### Calculated values: outward shift of the neighbours and density of states near the Fermi level of sulfur vacancies

All values in the table were calculated with PBEsol in the unnamed plane-wave code and give the outward shift of the neighbours and density of states near the Fermi level of 17 sulfur vacancies.

```json
[
  {"crystal": "ZnCuS2", "crystal structure": "P-4m2", "defect": "S vacancy, cell of 31 atoms", "mean outward shift of neighbours (Å)": 0.547, "DOS within 0.4 eV of the Fermi level (states/eV per atom)": 0.487},
  {"crystal": "Cu3AsS4", "crystal structure": "P-43m", "defect": "S vacancy, cell of 31 atoms", "mean outward shift of neighbours (Å)": 0.407, "DOS within 0.4 eV of the Fermi level (states/eV per atom)": 0.363},
  {"crystal": "Ti3SeS5", "crystal structure": "–", "defect": "S vacancy (site 2 of 5), sheet, cell of 26 atoms", "mean outward shift of neighbours (Å)": 0.306, "DOS within 0.4 eV of the Fermi level (states/eV per atom)": 0.353},
  {"crystal": "Ni3S4", "crystal structure": "Fd-3m", "defect": "S vacancy, cell of 27 atoms", "mean outward shift of neighbours (Å)": 0.169, "DOS within 0.4 eV of the Fermi level (states/eV per atom)": 0.536},
  {"crystal": "Co3S4", "crystal structure": "Fd-3m", "defect": "S vacancy, cell of 27 atoms", "mean outward shift of neighbours (Å)": 0.132, "DOS within 0.4 eV of the Fermi level (states/eV per atom)": 0.670},
  {"crystal": "NiS", "crystal structure": "R3m", "defect": "S vacancy, cell of 29 atoms", "mean outward shift of neighbours (Å)": 0.081, "DOS within 0.4 eV of the Fermi level (states/eV per atom)": 0.553},
  {"crystal": "Sn4TeSe2S5", "crystal structure": "Cm", "defect": "S vacancy (site 4 of 4), cell of 23 atoms", "mean outward shift of neighbours (Å)": 0.075, "DOS within 0.4 eV of the Fermi level (states/eV per atom)": 0.174},
  {"crystal": "Re3SnTe4S4", "crystal structure": "R3m", "defect": "S vacancy (next to 2 Re), cell of 23 atoms", "mean outward shift of neighbours (Å)": 0.052, "DOS within 0.4 eV of the Fermi level (states/eV per atom)": 0.430},
  {"crystal": "CoS2", "crystal structure": "Pa-3", "defect": "S vacancy, cell of 23 atoms", "mean outward shift of neighbours (Å)": 0.045, "DOS within 0.4 eV of the Fermi level (states/eV per atom)": 0.661},
  {"crystal": "NbW2S6", "crystal structure": "–", "defect": "S vacancy (next to 1 Nb and 2 W), sheet, cell of 26 atoms", "mean outward shift of neighbours (Å)": 0.036, "DOS within 0.4 eV of the Fermi level (states/eV per atom)": 0.417},
  {"crystal": "NdS", "crystal structure": "rock salt", "defect": "S vacancy, cell of 31 atoms", "mean outward shift of neighbours (Å)": 0.030, "DOS within 0.4 eV of the Fermi level (states/eV per atom)": 3.117},
  {"crystal": "Nb3CrS6", "crystal structure": "P6_322", "defect": "S vacancy, cell of 39 atoms", "mean outward shift of neighbours (Å)": 0.022, "DOS within 0.4 eV of the Fermi level (states/eV per atom)": 0.292},
  {"crystal": "Nb3S4", "crystal structure": "P6_3/m", "defect": "S vacancy (6-fold site), cell of 27 atoms", "mean outward shift of neighbours (Å)": 0.009, "DOS within 0.4 eV of the Fermi level (states/eV per atom)": 0.464},
  {"crystal": "Sc3S2", "crystal structure": "R-3m", "defect": "S vacancy, cell of 34 atoms", "mean outward shift of neighbours (Å)": -0.027, "DOS within 0.4 eV of the Fermi level (states/eV per atom)": 0.826},
  {"crystal": "Pd4S", "crystal structure": "P-42_1c", "defect": "S vacancy, cell of 39 atoms", "mean outward shift of neighbours (Å)": -0.091, "DOS within 0.4 eV of the Fermi level (states/eV per atom)": 0.718},
  {"crystal": "TaCr3Ag2S8", "crystal structure": "R-3m", "defect": "S vacancy (next to 1 Ag and 3 Cr), cell of 27 atoms", "mean outward shift of neighbours (Å)": -0.399, "DOS within 0.4 eV of the Fermi level (states/eV per atom)": 0.187},
  {"crystal": "CaFeSO", "crystal structure": "P6_3mc", "defect": "S vacancy, cell of 31 atoms", "mean outward shift of neighbours (Å)": -0.593, "DOS within 0.4 eV of the Fermi level (states/eV per atom)": 0.508}
]
```

Among these crystals, the S vacancy in ZnCuS2 has the largest outward shift of the neighbours, at 0.547 Å, and the S vacancy in CaFeSO the smallest outward shift of the neighbours, at -0.593 Å. The data show no clear connection between the outward shift of the neighbours and the density of states near the Fermi level.